The 10 point defects in crystals that contain silicon in the table come with their substitution energy and maximum gap near the Fermi level. These are HSE06 results from the unnamed code.

| crystal | crystal structure | defect | substitution energy (eV) | max. gap near the Fermi level (eV) |
|---|---|---|---|---|
| ZrSiO4 | I4_1/amd | Ga-doped, cell of 36 atoms | 7.0 | 5.97 |
| MgSiO3 | C2/c | B-doped, cell of 40 atoms | 4.0 | 4.29 |
| SiO2 | P4_12_12 | Zn-doped, cell of 24 atoms | 10.3 | 4.25 |
| MgCu2SiS4 | Pmn2_1 | B-doped, cell of 32 atoms | 2.1 | 3.07 |
| Si3N4 | P6_3/m | Pd-doped, cell of 42 atoms | 9.2 | 2.87 |
| SiN2 | Pa-3 | Co-doped, cell of 48 atoms | 3.3 | 2.69 |
| MgCu2SiSe4 | Pmn2_1 | S-doped, cell of 32 atoms | -0.3 | 2.17 |
| CdSiP2 | I-42d | Au-doped, cell of 40 atoms | 1.3 | 1.34 |
| ZnCdSi2As4 | I-4 | Au-doped, cell of 64 atoms | 1.4 | 1.00 |
| Cu2HgSiTe4 | I-42m | Ge-doped, cell of 40 atoms | 0.1 | 0.82 |

Of all entries, Ga-doped ZrSiO4 has the largest maximum gap near the Fermi level, 5.97 eV. Ge-doped Cu2HgSiTe4 has the smallest one, 0.82 eV. Where the substitution energy is higher, the maximum gap near the Fermi level is usually larger too. The tendency does not hold for Zn-doped SiO2 compared with Ga-doped ZrSiO4. Zn-doped SiO2 has the higher substitution energy, 10.3 eV against 7.0 eV. Its maximum gap near the Fermi level of 4.25 eV is still smaller than the 5.97 eV of Ga-doped ZrSiO4.